# Current results on electron affinity and ionisation energy for films that contain hafnium

So far I have finished 9 films that contain hafnium. The table shows their electron affinity and ionisation energy, all calculated with PBE in CP2K.

```
crystal	crystal structure	film	electron affinity (eV)	ionisation energy (eV)
HfSi2O6(001)	–	8 Å, Hf at the surface	1.24	2.6
SrHfCO(11-20)	R3m	6.9 Å	1.80	2.7
HfSiC2(11-20)	R3m	6.6 Å	2.87	3.6
MgHfN2(110)	I-42d	6.9 Å	2.60	3.7
MgHf2O5(001)	Cmcm	15.7 Å	1.74	5.5
Hf3Ti2O10(001)	–	8 Å, Ti at the surface	4.07	6.2
HfO2(001)	P2_1/c	5.3 Å	2.95	7.1
HfSnO4(100)	Cmmm	6.7 Å	6.13	7.7
HfSiO4(110)	I4_1/amd	11.7 Å	3.50	8.0
```

HfSnO4(100) comes out with the largest electron affinity in the table, 6.13 eV, while the smallest electron affinity, 1.24 eV, belongs to HfSi2O6(001). On the whole, a higher ionisation energy is mostly found in the crystals whose electron affinity is larger. The trend fails for HfSiC2(11-20) and MgHf2O5(001). HfSiC2(11-20) leads in electron affinity, 2.87 eV to 1.74 eV, and yet its ionisation energy of 3.6 eV is lower than the 5.5 eV of MgHf2O5(001).